Here are 8 crystals of space group P3m1 that contain nitrogen. The columns show density, lattice parameter a and band gap. These are calculated values. The method is LAK, and the program is VASP.

```
crystal,density (g/cm³),a (Å),band gap (eV)
Al2GaN3,4.203,3.136,3.82
AlGa5N6,5.489,3.201,2.61
AlGaIn2N4,5.827,3.375,1.07
YAlN2,4.114,3.482,2.42
Ga2AsN,5.416,3.648,0.00
Ga3SbPN,5.012,3.853,0.00
CdSiSbN,5.170,3.941,0.00
In2AsN,5.869,3.959,0.00
```

In2AsN has the largest lattice parameter a in the table, at 3.959 Å. Al2GaN3 has the smallest, at 3.136 Å. Compare the lattice parameter a with the band gap. Crystals with a larger lattice parameter a mostly have a smaller band gap. This is a tendency, not a rule. Not every pair fits. YAlN2 has the larger lattice parameter a, 3.482 Å compared with 3.375 Å for AlGaIn2N4. Its band gap, 2.42 eV, is larger than the 1.07 eV of AlGaIn2N4. The mean lattice parameter a is 3.299 Å for the 4 crystals that contain aluminium. It is 3.850 Å for the remaining ones.